### Calculated volume per atom and lattice parameter c of crystals with the rutile structure

Listed are 7 crystals with the rutile structure and their volume per atom and lattice parameter c. The calculations used PBE+U and were carried out in VASP.

| crystal | volume per atom (Å³) | c (Å) |
|---|---|---|
| CaF2 | 16.34 | 3.58 |
| CdF2 | 16.14 | 3.57 |
| MnF2 | 13.65 | 3.34 |
| CoF2 | 12.05 | 3.20 |
| ZnF2 | 11.61 | 3.11 |
| MgF2 | 11.28 | 3.08 |
| NiF2 | 11.32 | 3.08 |

Where the volume per atom is larger, the lattice parameter c is mostly larger too. Among these crystals, CaF2 has the largest volume per atom (16.34 Å³) and MgF2 the smallest volume per atom (11.28 Å³).